Listed below are 19 films that contain copper with their density of states near the Fermi level, work function and surface energy, all calculated with r2SCAN in VASP 6.6.1.

| crystal | crystal structure | film | DOS within 0.2 eV of the Fermi level (states/eV per atom) | work function (eV) | surface energy (J/m²) |
|---|---|---|---|---|---|
| CuPSe(001) | Pnma | 10.7 Å | 0.478 | 5.209 | 1.087 |
| CuAsS(010) | Pnma | 7.5 Å | 0.286 | 5.181 | 0.482 |
| Cu3SbSe4(100) | I-42m | 8.4 Å | 0.621 | 5.153 | 0.606 |
| NaCu4S4(11-20) | P-3m1 | 5.6 Å | 0.323 | 4.801 | 0.499 |
| ZrCuSiP(100) | P4/nmm | 7.1 Å | 0.422 | 4.715 | 1.904 |
| Cu3Ge(10-10) | P6_3/mmc | 13.6 Å | 0.325 | 4.679 | 1.096 |
| TiCu2(001) | Cmcm | 8.7 Å | 0.619 | 4.609 | 1.765 |
| Cu2Pt(010) | P2_1/m | 6.8 Å | 0.458 | 4.582 | 1.907 |
| Ni2Cu3(001) | C2/m | 11.8 Å | 0.935 | 4.520 | 2.550 |
| Cu5Pt(100) | C2/m | 15.7 Å | 0.329 | 4.487 | 1.718 |
| CuAuSnBi(11-20) | P3m1 | 8.7 Å | 0.412 | 4.481 | 0.617 |
| TiNbCu2(110) | P4mm | 6.6 Å | 0.927 | 4.394 | 2.103 |
| LuCoCuP2(100) | I-4m2 | 5.6 Å | 0.605 | 4.331 | 1.603 |
| CuAg(001) | C2/m | 12.9 Å | 0.308 | 4.310 | 1.176 |
| Al4CuRu(100) | I422 | 11.9 Å | 0.434 | 4.266 | 1.748 |
| AlCu(11-20) | WC type | 6.9 Å | 0.323 | 4.217 | 1.222 |
| TiCu(001) | P4/nmm | 5.8 Å | 2.111 | 4.198 | 2.881 |
| TiCu2AgW(110) | I4mm | 3.8 Å | 1.086 | 4.121 | 1.772 |
| ThCu2Si2(100) | P4/nmm | 6.1 Å | 0.612 | 4.055 | 1.551 |

Density of states near the Fermi level and surface energy tend to rise together here: where the density of states near the Fermi level is higher, the surface energy is usually higher too. Cu3SbSe4(100) and Cu5Pt(100) run against this tendency: Cu3SbSe4(100) has the higher density of states near the Fermi level of the two (0.621 states/eV per atom against 0.329 states/eV per atom), yet its surface energy is lower (0.606 J/m² against 1.718 J/m²).

ThCu2Si2(100) is another exception: its density of states near the Fermi level is higher than that of ZrCuSiP(100) (0.612 states/eV per atom vs. 0.422 states/eV per atom), yet its surface energy is lower (1.551 J/m² vs. 1.904 J/m²). Among all entries, TiCu(001) shows the highest surface energy (2.881 J/m²) and CuAsS(010) the lowest (0.482 J/m²). Mean surface energy: 2.130 J/m² for the 4 crystals that contain titanium, 1.318 J/m² for the others.